Each of the 8 crystals of four elements in the table was calculated with PET-OMat-S using UPET 0.3.1, and the columns give their elastic constant C44, Young's modulus, maximum zone-centre phonon frequency without LO shift and formation energy.

| crystal | structure | C44 (GPa) | Young's modulus (GPa) | max. phonon at Γ, no LO shift (cm⁻¹) | formation energy (eV/atom) |
|---|---|---|---|---|---|
| Zr2Hf2CN3 | R3m | 160 | 359.0 | 595.52 | -1.6317 |
| Cd2Fe3Co3C2 | P4mm | 68 | 208.0 | 605.79 | 0.1121 |
| Ti4GaBiC2 | P-6m2 | 66 | 180.6 | 605.22 | -0.6429 |
| Ti4V2CN | P-3m1 | 27 | 132.3 | 630.88 | -0.5926 |
| LiInCuAu | F-43m | 53 | 61.8 | 347.44 | -0.2940 |
| HfV2WN4 | P3m1 | 199 | 518.6 | 640.40 | -0.9853 |
| ZrPdRuSi2 | I-4m2 | 73 | 216.6 | 528.51 | -0.7674 |
| TiTaNb4N6 | P3m1 | 157 | 245.6 | 555.40 | -1.0585 |

The Young's modulus and the elastic constant C44 go roughly hand in hand: a higher Young's modulus usually comes with a higher elastic constant C44. Ti4V2CN and LiInCuAu go against this trend. Ti4V2CN has the higher Young's modulus of the two (132.3 GPa against 61.8 GPa), yet its elastic constant C44, 27 GPa, is lower than that of LiInCuAu, 53 GPa. The 4 crystals that contain nitrogen have a mean elastic constant C44 of 136 GPa, compared with 65 GPa for the rest. Of the crystals listed, HfV2WN4 has the highest elastic constant C44, 199 GPa, and Ti4V2CN the lowest, 27 GPa.